# Calculated electron affinity and band gap for films with (100) faces that contain oxygen

The table below lists the electron affinity and band gap of 13 films with (100) faces that contain oxygen. All values were calculated with HSE06@PBE in GPAW. For the relaxation of the crystal structures, PBEsol was used, a different method from the one behind these values.

\begin{tabular}{lrrrr}
\hline
crystal & crystal structure & film & electron affinity (eV) & band gap (eV) \\
\hline
NbAlO4(100) & C2/m & 5.8 Å & 3.0 & 5.796 \\
CaLi2GeO4(100) & I-42m & 12.8 Å & 3.1 & 5.337 \\
YNbO4(100) & P2\_1 & 10.2 Å & 3.3 & 4.660 \\
ZrHfO4(100) & Pmmn & 5.4 Å & 1.5 & 4.323 \\
SiO2(100) & P4\_12\_12 & 10.1 Å & 4.2 & 4.195 \\
TaNbO5(100) & Pmn2\_1 & 9.6 Å & 3.2 & 4.111 \\
AlGa2InO6(100) & – & 12 Å, In at the surface & 3.8 & 3.987 \\
Nb2O5(100) & C2/m & 19.3 Å & 3.7 & 3.267 \\
HfSnO4(100) & Cmmm & 10.2 Å & 5.7 & 2.834 \\
NbNO(100) & I4\_1md & 5.9 Å & 4.3 & 2.672 \\
ZnCdO2(100) & Pmn2\_1 & 5.1 Å & 4.6 & 2.547 \\
SnSiO4(100) & Pmn2\_1 & 7.4 Å & 5.6 & 2.239 \\
Ta3P3Se2O13(100) & – & 10 Å, Se at the surface & 4.1 & 2.042 \\
\hline
\end{tabular}

NbAlO4(100) has the largest band gap in the table (5.796 eV), while the smallest band gap belongs to Ta3P3Se2O13(100) (2.042 eV). Crystals with a larger electron affinity mostly have a smaller band gap, although this is a tendency and not a strict rule. HfSnO4(100) departs from this tendency: its electron affinity is larger than that of Ta3P3Se2O13(100) (5.7 eV against 4.1 eV), yet its band gap is larger (2.834 eV against 2.042 eV).